Minimum direct gap and ionisation energy across a set of films that contain sulfur

The table lists the minimum direct gap and ionisation energy of 13 films that contain sulfur, all calculated with HSE06 in VASP. Structures used here come from an earlier relaxation with PBE.

```
crystal         crystal structure   film  minimum direct gap (eV)  ionisation energy (eV)
ZnHgSeS(11-20)               P3m1  8.3 Å                    2.239                    6.47
SiS2(110)                   I-42d  7.6 Å                    3.411                    7.51
CdHgS2(11-20)                 R3m  4.2 Å                    2.525                    6.38
CdZnS2(10-10)              P6_3mc  6.9 Å                    2.511                    6.41
Al2CS(11-20)                  R3m  8.6 Å                    1.549                    5.07
SnPbTeS(010)                   Cm  6.6 Å                    1.084                    4.71
Cd2SeS(11-20)                P3m1  4.3 Å                    3.173                    6.63
Sn2SeS(11-20)                R-3m  4.2 Å                    2.088                    5.31
CuInS2(110)                 I-42d  3.9 Å                    2.298                    6.03
Na2S(010)                    Pnma  6.5 Å                    2.681                    4.76
Pb2SeS(11-20)                R-3m  8.6 Å                    1.956                    5.11
Pb6SeS5(100)                 C2/m  6.4 Å                    0.935                    4.69
CsGaS2(001)                  C2/c  8.3 Å                    3.615                    5.94
```

Of all entries, CsGaS2(001) shows the largest minimum direct gap and Pb6SeS5(100) the smallest, with 3.615 eV and 0.935 eV respectively. The ionisation energy and the minimum direct gap tend to rise together: crystals with a higher ionisation energy mostly show a larger minimum direct gap.

An exception is ZnHgSeS(11-20) against Na2S(010): ZnHgSeS(11-20) has the higher ionisation energy of the two (6.47 eV against 4.76 eV), yet its minimum direct gap of 2.239 eV is smaller than that of Na2S(010) (2.681 eV). On average, the minimum direct gap is 1.325 eV for the 3 crystals that contain lead and 2.609 eV for the rest.